## The Young's modulus, density and Debye temperature of crystals of space group Amm2

In the following table I have gathered the Young's modulus, density and Debye temperature of 11 crystals of space group Amm2, which were obtained from PET-OMat-S calculations carried out in UPET 0.3.1.

| crystal | Young's modulus (GPa) | density (g/cm³) | elastic Debye temperature (K) |
|---|---|---|---|
| Al3GaSb2As2 | 82.36 | 4.21 | 308.64 |
| Si7Sn | 123.49 | 2.96 | 483.20 |
| Cd3CoSeS3 | 53.96 | 4.77 | 235.97 |
| Al3GaSbAs3 | 88.05 | 4.08 | 330.94 |
| MgSn3O4 | 66.97 | 5.53 | 279.58 |
| InAgSe2 | 31.08 | 5.39 | 157.73 |
| Co5IrWMo | 340.05 | 13.10 | 459.80 |
| Fe5Co3NiPt | 133.77 | 9.97 | 327.03 |
| Ga2In2SbP3 | 76.39 | 4.69 | 283.67 |
| MgZnCd2Te4 | 37.94 | 5.02 | 173.80 |
| Al5CoNiPt2Ru | 174.74 | 9.26 | 374.46 |

Of all the crystals in the table, Si7Sn has the highest Debye temperature at 483.20 K, while InAgSe2 has the lowest Debye temperature at 157.73 K. The Young's modulus and the Debye temperature appear to be linked, since a higher Young's modulus generally comes with a higher Debye temperature in this set. When Al5CoNiPt2Ru and Si7Sn are compared, the tendency is reversed: Al5CoNiPt2Ru has the higher Young's modulus, 174.74 GPa against 123.49 GPa, yet its Debye temperature is lower, 374.46 K against 483.20 K.